The table below lists the mean nearest-neighbour distance and density of 15 crystals that contain tantalum, all calculated with SevenNet-l3i5 in SevenNet 0.13.0.

| crystal | structure | mean nearest-neighbour distance (Å) | density (g/cm³) |
|---|---|---|---|
| TaNb3In2Ge4Sb2 | I4mm | 2.76 | 8.7 |
| TaMo3 | Immm | 2.75 | 11.9 |
| Hf2Ta3MnSb2 | Pm | 2.70 | 13.0 |
| TaMo3As4 | Pmm2 | 2.56 | 9.5 |
| TaVCo6 | P-6m2 | 2.48 | 10.6 |
| HfTaNbC3 | I4mm | 2.24 | 11.5 |
| ZrTaNb2N4 | P3m1 | 2.22 | 9.6 |
| TiTaN2 | P4/mmm | 2.16 | 10.4 |
| TaVMoC3 | P3m1 | 2.15 | 9.8 |
| HfTaF6 | Fm-3m | 2.06 | 5.4 |
| Hf2TaWO8 | Cmm2 | 2.04 | 9.3 |
| KTaF6 | P4_2/mcm | 2.02 | 3.9 |
| LaYTa2O8 | C2 | 1.99 | 7.4 |
| TaAlO4 | P1 | 1.83 | 5.9 |
| Li2Ta2SiGeO10 | C2 | 1.80 | 5.2 |

In most cases, a crystal with a higher density also has a larger mean nearest-neighbour distance. An exception to the tendency is found in HfTaNbC3 and TaNb3In2Ge4Sb2, where the density is higher for HfTaNbC3 (11.5 g/cm³ versus 8.7 g/cm³) while the mean nearest-neighbour distance of HfTaNbC3 is smaller (2.24 Å versus 2.76 Å). At one end of the range lies TaNb3In2Ge4Sb2, with a mean nearest-neighbour distance of 2.76 Å. At the other lies Li2Ta2SiGeO10, with 1.80 Å.